## A table of electron affinity, minimum direct gap and ionisation energy for films that contain antimony

Here we look at 7 films that contain antimony. Their electron affinity, minimum direct gap and ionisation energy were calculated with LDA, using GPAW, and are given in the table. We did not relax the structures in this step. They had already been relaxed with PBEsol.

```
crystal            crystal structure                    film  electron affinity (eV)  minimum direct gap (eV)  ionisation energy (eV)
SrSb2O6(10-11)                 P-31m                   7.0 Å                     4.8                     2.09                     6.9
Ga2SbP(11-20)                   P3m1                   8.1 Å                     4.2                     1.27                     5.2
Ga2BiSb(110)                       –  9 Å, Bi at the surface                     4.1                     0.69                     4.3
Ga2In2Sb3P(11-20)                  –   9 Å, P at the surface                     4.0                     1.05                     5.1
Al3SbAsP(010)                     Cm                   4.1 Å                     4.0                     1.84                     5.7
Na2Mg2SbAs(110)                 Pmma                   6.7 Å                     3.9                     0.57                     4.4
Al2BSbAs2(100)                  Imm2                   3.9 Å                     3.8                     1.70                     5.4
```

Of all the crystals in the table, SrSb2O6(10-11) has the largest minimum direct gap (2.09 eV) and Na2Mg2SbAs(110) the smallest (0.57 eV). Most of the time, the crystals whose minimum direct gap is larger are also the ones whose ionisation energy is higher.

One case that goes against this is Ga2BiSb(110) compared with Na2Mg2SbAs(110). With a minimum direct gap of 0.69 eV against 0.57 eV, Ga2BiSb(110) has the larger minimum direct gap, but its ionisation energy of 4.3 eV is lower than the 4.4 eV of Na2Mg2SbAs(110). On average, the minimum direct gap is 1.00 eV for the 3 crystals that contain gallium and 1.55 eV for the rest.